**Defect formation energy and density of states near the Fermi level of point defects in crystals that contain fluorine**

We calculated defect formation energy and density of states near the Fermi level for 6 point defects in crystals that contain fluorine. The method was r2SCAN, and the program was VASP 6.6.1.

| crystal | crystal structure | defect | defect formation energy (eV) | DOS within 0.4 eV of the Fermi level (states/eV per atom) |
|---|---|---|---|---|
| Ba6NO3F2 | C2/m | Ba vacancy (site 2 of 2), cell of 35 atoms | 0.714 | 0.14 |
| PdF3 | R-3c | F vacancy, cell of 31 atoms | 0.748 | 0.50 |
| CsAgF3 | I4/mcm | Ag vacancy, cell of 29 atoms | 2.108 | 0.23 |
| RbAgF3 | cubic perovskite | F vacancy, cell of 34 atoms | 2.241 | 0.26 |
| Ag2F | CdI2 type | F vacancy, cell of 26 atoms | 3.310 | 0.14 |
| TiCoF6 | Fm-3m | F vacancy, cell of 31 atoms | 3.727 | 0.35 |

Between the defect formation energy and the density of states near the Fermi level, this table shows no clear connection. The defect formation energy ranges from 0.714 eV for the Ba vacancy in Ba6NO3F2 to 3.727 eV for the F vacancy in TiCoF6.

Defects here are neutral. Atoms added or removed are exchanged with the pure elements.